# Films that contain sodium: calculated ionisation energy and band gap

The table lists the ionisation energy and band gap of 16 films that contain sodium, calculated with LDA in SIESTA. The geometries were taken from an earlier relaxation with PBEsol.

```
crystal,crystal structure,film,ionisation energy (eV),band gap (eV)
CsNa3O2(100),C2/m,13.4 Å,2.7,1.31
NaLi5P2(11-20),P3m1,8.6 Å,3.4,1.00
Na3LiS4(11-20),P-6m2,6.5 Å,4.2,1.08
NaSi2N3(110),Cmc2_1,4.8 Å,4.3,3.01
NaLi2H3(10-10),P-3m1,5.3 Å,4.6,2.52
Na2PS3(110),C2/m,11.1 Å,4.8,2.75
NaLiS2(010),C2/m,9.2 Å,4.9,1.18
NaLiSb2Se4(010),Cm,5.7 Å,5.1,0.55
NaPN2(110),I-42d,7.0 Å,5.4,2.82
Na2CdSnTe4(100),I-42m,4.1 Å,5.5,1.22
K3Na2Cl5(100),Immm,8.3 Å,5.7,4.29
NaAgBrCl(11-20),R3m,8.1 Å,5.7,2.44
NaNbO3(11-20),R3c,5.5 Å,5.9,3.24
K4NaCl5(010),Immm,6.2 Å,6.2,5.16
Na2SO4(010),Fddd,12.2 Å,6.5,4.31
NaBH4(001),P4_2/nmc,14.5 Å,6.9,5.92
```

The band gap ranges from 0.55 eV for NaLiSb2Se4(010) to 5.92 eV for NaBH4(001). In general, the ionisation energy is higher where the band gap is larger. NaSi2N3(110) and Na2CdSnTe4(100) run against this tendency. The band gap is 3.01 eV for NaSi2N3(110) and 1.22 eV for Na2CdSnTe4(100), but the ionisation energy of NaSi2N3(110), 4.3 eV, is lower than that of Na2CdSnTe4(100), 5.5 eV. CsNa3O2(100) is also an exception: its band gap is larger than that of NaLiSb2Se4(010) (1.31 eV against 0.55 eV), yet its ionisation energy is lower (2.7 eV against 5.1 eV). Of the crystals in the table, 5 contain lithium. Their mean band gap is 1.27 eV, while the others average 3.32 eV.